On the maximum zone-centre phonon frequency without LO shift, Young's modulus and bulk modulus of crystals that contain carbon

We calculated the maximum zone-centre phonon frequency without LO shift, Young's modulus and bulk modulus of 13 crystals that contain carbon with MACE-MPA-0 in MACE. The table reports the results.

| crystal | structure | max. phonon at Γ, no LO shift (cm⁻¹) | Young's modulus (GPa) | bulk modulus (GPa) |
|---|---|---|---|---|
| Y2SeC | R-3m | 364 | 165.8 | 100.5 |
| Mg2Co3Ni3C2 | P4mm | 537 | 188.8 | 159.6 |
| MnMoCS | P-6m2 | 372 | 102.3 | 123.5 |
| Ti4CN3 | C2/m | 649 | 467.8 | 271.4 |
| Ti2Ta3NbC6 | C2 | 723 | 528.9 | 328.4 |
| Cr4CN3 | Pm-3m | 351 | 262.8 | 214.8 |
| Ge2CSO | Cc | 750 | 72.2 | 43.2 |
| MgSiSeC | R3m | 764 | 36.8 | 48.3 |
| Hf6CN5 | C2/m | 539 | 383.4 | 278.5 |
| Zr4ZnPbC2 | P-6m2 | 447 | 145.9 | 108.7 |
| Si6C5 | C2/m | 678 | 242.4 | 140.9 |
| TaW2CN2 | Amm2 | 536 | 429.4 | 393.7 |
| Si9C | Imm2 | 522 | 109.7 | 75.6 |

Of all crystals in the table, Ti2Ta3NbC6 has the highest Young's modulus, at 528.9 GPa. The lowest Young's modulus belongs to MgSiSeC, at 36.8 GPa. As a rule, a higher bulk modulus goes with a higher Young's modulus, though the rule need not hold for every pair. The tendency does not hold for MnMoCS and Y2SeC. Although the bulk modulus is higher for MnMoCS, at 123.5 GPa compared with 100.5 GPa, its Young's modulus of 102.3 GPa is lower than the 165.8 GPa of Y2SeC. For the 4 crystals that contain nitrogen, the mean Young's modulus is 385.9 GPa. It is 177.0 GPa for all other crystals.